Calculated with PBEsol in the unnamed code, the transverse speed of sound and Young's modulus of 10 crystals that contain zirconium are collected in the table below.

```
crystal	structure	transverse speed of sound (km/s)	Young's modulus (GPa)
ZrTaV4	F-43m	1.383	48
ZrPtGe2	P4/nmm	2.733	200
Zr2TlC	P6_3/mmc	3.003	204
Zr4Si3Ge5	Cm	3.681	215
ZrRu	CsCl type	2.996	223
ZrHf3Si8	Cm	3.709	244
Ba4Zr3HfO12	Im-3m	3.830	249
Zr2NbSi2	P4/mbm	4.183	272
Zr6C5	C2/m	4.751	356
Zr2NbC2N	P-3m1	5.057	457
```

The highest transverse speed of sound in the table belongs to Zr2NbC2N (5.057 km/s), the lowest to ZrTaV4 (1.383 km/s). By and large, Young's modulus increases along with transverse speed of sound across these crystals. One exception: Zr2TlC has the higher transverse speed of sound (3.003 km/s against 2.996 km/s for ZrRu), yet its Young's modulus (204 GPa) is lower than that of ZrRu (223 GPa). Splitting the table, the 3 crystals that contain carbon average 4.270 km/s in transverse speed of sound, while the remaining ones average 3.216 km/s.